**Lattice parameter a and band gap in a set of crystals with the spinel structure that contain oxygen**

This table covers lattice parameter a and band gap for 15 crystals with the spinel structure that contain oxygen. The numbers come from calculations. They were run in VASP with r2SCAN. The atomic mass column needs no calculation. The formula fixes it.

```
crystal  mean atomic mass (u)  a (Å)  band gap (eV)
MgIn2O4                  45.4  8.952            2.6
GeNi2O4                  36.3  8.227            2.2
MnCr2O4                  31.8  8.431            2.0
TiNi2O4                  32.7  8.324            1.9
MgIr2O4                  67.5  8.683            1.6
CdRh2O4                  54.6  8.815            1.2
Au2MoO4                  79.1  9.409            0.7
In2NiO4                  50.3  8.920            0.0
V2CoO4                   32.1  8.395            0.0
TiFe2O4                  31.9  8.453            0.0
MnFe2O4                  32.9  8.455            0.0
LiNb2O4                  36.7  8.606            0.0
Cr2NiO4                  32.4  8.294            0.0
CuRh2O4                  47.6  8.518            0.0
LiCo2O4                  27.0  7.930            0.0
```

The top value of the lattice parameter a belongs to Au2MoO4: 9.409 Å. The bottom value belongs to LiCo2O4: 7.930 Å. Compare the lattice parameter a with the mean atomic mass. Crystals with a larger lattice parameter a mostly have a higher mean atomic mass too. This is a tendency, not a rule. TiFe2O4 and GeNi2O4 break this trend. TiFe2O4 has the larger lattice parameter a of the two, 8.453 Å against 8.227 Å. Yet its mean atomic mass is lower: 31.9 u against 36.3 u.